Calculations with r2SCAN in VASP 6.6.1 provided the gap between filled and empty levels and maximum atomic spin moment of 6 point defects in crystals that contain sulfur, which are listed in the table below.

| crystal | crystal structure | defect | gap between filled and empty levels (eV) | max. spin moment of an atom (μB) |
|---|---|---|---|---|
| Mg2Cd2SeS3 | Pmm2 | 25% Bi | 0.15 | 0.35 |
| CuSbS2 | Pnma | Mn-doped, cell of 32 atoms | 0.00 | 4.26 |
| Mg2SeS | R3m | In-doped, cell of 28 atoms | 0.26 | 0.27 |
| Mg2Cd3Se4S | Imm2 | As-doped, cell of 30 atoms | 0.47 | 0.32 |
| ZnS | zinc blende | Si-doped, cell of 32 atoms | 0.00 | 0.36 |
| RuS2 | Pnnm | Co-doped, cell of 24 atoms | 0.00 | 1.11 |

Averaged over the 3 crystals that contain selenium, the gap between filled and empty levels is 0.29 eV. For the remaining crystals the mean is 0.00 eV. The gap between filled and empty levels and the maximum atomic spin moment tend to move in opposite directions: where the gap between filled and empty levels is larger, the maximum atomic spin moment is mostly smaller. The comparison of As-doped Mg2Cd3Se4S with In-doped Mg2SeS departs from the trend: the gap between filled and empty levels is 0.47 eV for As-doped Mg2Cd3Se4S and 0.26 eV for In-doped Mg2SeS, but the maximum atomic spin moment is 0.32 μB and 0.27 μB, so As-doped Mg2Cd3Se4S has the larger value.